The table below lists the Fermi velocity and minimum optical phonon frequency of 16 crystals that contain copper, all calculated with LDA in CP2K.

```json
[
  {"crystal": "Cu2AgSn", "structure": "P-6m2", "mean Fermi velocity (×10⁵ m/s)": 9.821, "min. optical phonon at Γ (cm⁻¹)": 89.40},
  {"crystal": "AlGaCu", "structure": "Pmmm", "mean Fermi velocity (×10⁵ m/s)": 10.587, "min. optical phonon at Γ (cm⁻¹)": 58.59},
  {"crystal": "CuS2", "structure": "R-3m", "mean Fermi velocity (×10⁵ m/s)": 5.971, "min. optical phonon at Γ (cm⁻¹)": 140.25},
  {"crystal": "NiCu2Hg", "structure": "P4/mmm", "mean Fermi velocity (×10⁵ m/s)": 5.762, "min. optical phonon at Γ (cm⁻¹)": 106.61},
  {"crystal": "CuBiTe2", "structure": "R3m", "mean Fermi velocity (×10⁵ m/s)": 4.410, "min. optical phonon at Γ (cm⁻¹)": 15.12},
  {"crystal": "CuO", "structure": "P4_2/mmc", "mean Fermi velocity (×10⁵ m/s)": 3.062, "min. optical phonon at Γ (cm⁻¹)": 174.32},
  {"crystal": "CuSnS2", "structure": "P4mm", "mean Fermi velocity (×10⁵ m/s)": 6.430, "min. optical phonon at Γ (cm⁻¹)": 65.18},
  {"crystal": "In2Cu", "structure": "antifluorite", "mean Fermi velocity (×10⁵ m/s)": 12.987, "min. optical phonon at Γ (cm⁻¹)": 127.62},
  {"crystal": "YCu2Pb", "structure": "Heusler", "mean Fermi velocity (×10⁵ m/s)": 8.988, "min. optical phonon at Γ (cm⁻¹)": 110.86},
  {"crystal": "CuSnO2", "structure": "P4mm", "mean Fermi velocity (×10⁵ m/s)": 3.730, "min. optical phonon at Γ (cm⁻¹)": 152.49},
  {"crystal": "CuSbS2", "structure": "P3m1", "mean Fermi velocity (×10⁵ m/s)": 4.038, "min. optical phonon at Γ (cm⁻¹)": 21.48},
  {"crystal": "GaCuO2", "structure": "P4mm", "mean Fermi velocity (×10⁵ m/s)": 5.188, "min. optical phonon at Γ (cm⁻¹)": 102.97},
  {"crystal": "AlCuO2", "structure": "P4/mmm", "mean Fermi velocity (×10⁵ m/s)": 1.895, "min. optical phonon at Γ (cm⁻¹)": -353.11},
  {"crystal": "NiCu", "structure": "P4/mmm", "mean Fermi velocity (×10⁵ m/s)": 3.082, "min. optical phonon at Γ (cm⁻¹)": 199.49},
  {"crystal": "CuO2", "structure": "R-3m", "mean Fermi velocity (×10⁵ m/s)": 2.475, "min. optical phonon at Γ (cm⁻¹)": 273.12},
  {"crystal": "CuN2", "structure": "fluorite", "mean Fermi velocity (×10⁵ m/s)": 6.717, "min. optical phonon at Γ (cm⁻¹)": 360.05}
]
```

Within this set, the Fermi velocity of a crystal gives little indication of its minimum optical phonon frequency. Of the crystals listed, In2Cu has the highest Fermi velocity (12.987 ×10⁵ m/s), while the lowest Fermi velocity belongs to AlCuO2 (1.895 ×10⁵ m/s). For the 5 crystals that contain oxygen, the Fermi velocity averages 3.270 ×10⁵ m/s. The remaining entries average 7.163 ×10⁵ m/s.

Negative entries in the phonon frequencies listed here should be read as imaginary frequencies, and their presence means that the structure is not stable in the form considered.